# Fermi velocity and density of states near the Fermi level of crystals of space group P6_3/mmc

This page collects the calculated Fermi velocity and density of states near the Fermi level of 8 crystals of space group P6_3/mmc, obtained with r2SCAN in VASP. The structures were relaxed beforehand with PBEsol, a different method. The mean atomic mass column is derived from the formula, not computed.

```
crystal,mean atomic mass (u),mean Fermi velocity (×10⁵ m/s),DOS within 0.2 eV of the Fermi level (states/eV per atom)
La,139,3.22,1.410
Ag,108,14.37,0.259
SbTe,125,5.44,0.662
Ge,73,13.27,0.425
Co,59,4.08,0.682
InC,63,6.33,0.426
Cu,64,10.86,0.294
MnSi,42,5.12,0.472
```

At 14.37 ×10⁵ m/s, the Fermi velocity of Ag is the highest in the table. At 3.22 ×10⁵ m/s, that of La is the lowest. Fermi velocity and density of states near the Fermi level mostly run opposite: a higher Fermi velocity usually comes with a lower density of states near the Fermi level. SbTe goes against this: its Fermi velocity is higher than that of MnSi (5.44 ×10⁵ m/s against 5.12 ×10⁵ m/s), yet its density of states near the Fermi level is higher (0.662 states/eV per atom against 0.472 states/eV per atom).